Computed band gaps of selected crystals of three elements

For 15 crystals of three elements, the band gaps were calculated in GPAW with PBE+D3(BJ). The results are tabulated here. All structures had been relaxed with PBEsol prior to the calculations. Unlike the other columns, the mean atomic mass follows directly from the formula.

```
crystal                mean atomic mass (u)  band gap (eV)
LaAgPb5 (P4/mmm)                        183            0.0
Ca2GaSb (Amm2)                           68            0.0
GeSnO4 (P2_1/m)                          43            1.3
Mg3Al2N4 (C2/c)                          20            2.8
Al5GaAs6 (Pm)                            55            1.4
Cu3AgO2 (R-3m)                           55            0.7
KAuO2 (Cmcm)                             67            1.6
GaInP2 (R3m)                             62            0.8
MgAgSb (half-Heusler)                    85            0.0
Ge2SiN4 (Cc)                             33            2.7
Ga2HgSe4 (I-4)                           94            1.1
AlGaO3 (R-3)                             29            4.1
MgCdTe2 (P3m1)                           98            1.4
Si3SnO8 (C2/m)                           28            3.1
LiBO2 (P2_1/c)                           12            5.7
```

In most cases, the mean atomic mass is lower where the band gap is larger. One case against the trend: for MgCdTe2 the band gap is 1.4 eV and the mean atomic mass is 98 u, for Cu3AgO2 the band gap is 0.7 eV and the mean atomic mass is 55 u. The larger band gap here comes with the higher mean atomic mass. KAuO2 and GeSnO4 also go against the tendency. The band gap of KAuO2 is larger (1.6 eV vs. 1.3 eV), but its mean atomic mass (67 u) is higher than that of GeSnO4 (43 u).